Band gaps for a set of crystals of space group P-4m2

The table below lists the band gaps of 10 crystals of space group P-4m2, as calculated with PBE in the unnamed code. The column of mean atomic masses was derived from the formulas, not from the calculations.

```
crystal   mean atomic mass (u)  band gap (eV)
ZnBe3Se4                 51.04            2.5
GaIn5N6                  60.66            0.0
Mg5NiTe6                 78.82            0.0
MgZn5O6                  37.27            1.0
GaAlAs2                  61.64            0.9
Zn5CdO6                  44.61            0.4
YGa3As2                  74.65            0.0
KZrO2                    40.58            0.0
Si3N2                    22.45            0.0
Mg3CdSe4                 62.65            1.9
```

The table may be divided into the 3 crystals that contain zinc and the others. The mean band gap is 1.3 eV in the first group and 0.4 eV in the second. The band gap and the mean atomic mass appear to vary independently of each other in this set.